### Crystals of the Cu3Au type: lattice parameter a, Debye temperature, maximum zone-centre phonon frequency without LO shift and bulk modulus

This table covers 10 crystals of the Cu3Au type. It shows lattice parameter a, Debye temperature, maximum zone-centre phonon frequency without LO shift and bulk modulus. These were computed with MACE-MPA-0, using MACE.

```
crystal   a (Å)  elastic Debye temperature (K)  max. phonon at Γ, no LO shift (cm⁻¹)  bulk modulus (GPa)
FeNi3    3.5474                          514.1                                 267.7               212.1
NbZn3    3.9448                          448.2                                 237.0               168.3
Ni3Pd    3.6469                          438.1                                 240.9               193.5
TaRu3    3.9182                          399.8                                 154.1               259.4
FeCu3    3.6561                          351.4                                 226.3               133.2
AuRh3    3.9147                          342.0                                 184.6               206.3
InIr3    3.9826                          309.6                                 175.1               247.9
Fe3Pt    3.7407                          290.9                                 211.1               167.8
AlAg3    4.0968                          226.7                                 179.3                82.0
LaIn3    4.7931                          224.3                                 132.6                48.1
```

The highest Debye temperature in the table belongs to FeNi3. The lowest belongs to LaIn3. As a rule, a higher maximum zone-centre phonon frequency without LO shift comes with a higher Debye temperature. The rule is not strict. Compare Fe3Pt with TaRu3. Fe3Pt has the higher maximum zone-centre phonon frequency without LO shift: 211.1 cm⁻¹ against 154.1 cm⁻¹. Its Debye temperature is lower, though: 290.9 K against 399.8 K.